For 18 crystals of three elements, the band gaps given below were obtained from PBEsol+D3(BJ) calculations performed in GPAW. The calculations used structures previously relaxed with PBEsol. The mean atomic mass is not a result of the calculations but follows directly from the chemical formula.

```
crystal            band gap (eV)  mean atomic mass (u)
B3Sb2P (P3m1)                0.4                    51
InAuSe2 (R-3m)               0.0                   117
B4SbP3 (P-43m)               0.8                    32
LiGaO2 (P6_3/mmc)            2.8                    27
Si3Ge3N8 (R3)                3.1                    30
Ga4SeS3 (Pm)                 1.7                    57
ZnSiO3 (C2/m)                2.8                    28
SnSiO3 (Cm)                  0.0                    39
NaMgF3 (Cmcm)                6.7                    21
AuSn2Sb2 (Aea2)              0.0                   136
BaLaAg10 (Pmmm)              0.0                   113
InAuO2 (R-3m)                0.0                    86
Si3SnO8 (P2/m)               3.0                    28
K2CuP (Cmcm)                 1.2                    43
Al3InP4 (Pm)                 1.5                    40
Al2InSb3 (P3m1)              0.7                    89
Ga2AsN (P3m1)                0.0                    57
ZnSiAs2 (R3m)                0.0                    61
```

For the majority of entries, a larger band gap is accompanied by a lower mean atomic mass. Al2InSb3 and SnSiO3 depart from this tendency. Al2InSb3 has the larger band gap (0.7 eV against 0.0 eV), yet its mean atomic mass (89 u) is higher than that of SnSiO3 (39 u). The mean band gap is 0.0 eV among the 3 crystals that contain gold and 1.6 eV among the remainder.